Listed are 12 crystals of space group P4/mmm that contain chlorine with their density, band gap and volume per atom, as calculated in VASP 6.6.1 with LAK. The mean atomic mass was not calculated but followed from the formula.

```
crystal    density (g/cm³)  mean atomic mass (u)  band gap (eV)  volume per atom (Å³)
Ag2BrCl                5.6                 82.77            1.5                  24.6
K2PdCl4                2.7                 46.63            1.6                  28.7
Rb2PdCl4               3.1                 59.88            1.8                  32.2
Cs2PdCl4               3.3                 73.43            2.0                  37.4
CsCdBr2Cl              4.4                 88.12            2.0                  33.2
CsCdBrCl2              4.2                 79.22            2.3                  31.5
K2ICl                  2.6                 60.14            4.7                  38.0
Rb2ClF                 3.1                 56.35            5.3                  30.0
Na2BrCl                2.9                 40.33            5.7                  23.5
Na2ClF                 2.4                 25.11            6.2                  17.3
Li2BrCl                2.8                 32.31            6.9                  18.9
Li2ClF                 2.2                 17.08            7.4                  12.7
```

On the whole, a higher density went with a higher mean atomic mass in this table. The comparison of Na2BrCl with K2ICl ran the other way. With 2.9 g/cm³ against 2.6 g/cm³, Na2BrCl had the higher density, yet its mean atomic mass of 40.33 u was lower than the 60.14 u of K2ICl. Compared with Na2BrCl, the crystal K2ICl had the heavier atoms and still the lower density. This followed from density being mean atomic mass over volume per atom: the atoms of K2ICl took up 38.0 Å³ each and those of Na2BrCl 23.5 Å³. Of the crystals listed, 5 contain bromine. Their mean density was 4.0 g/cm³, that of the others 2.8 g/cm³.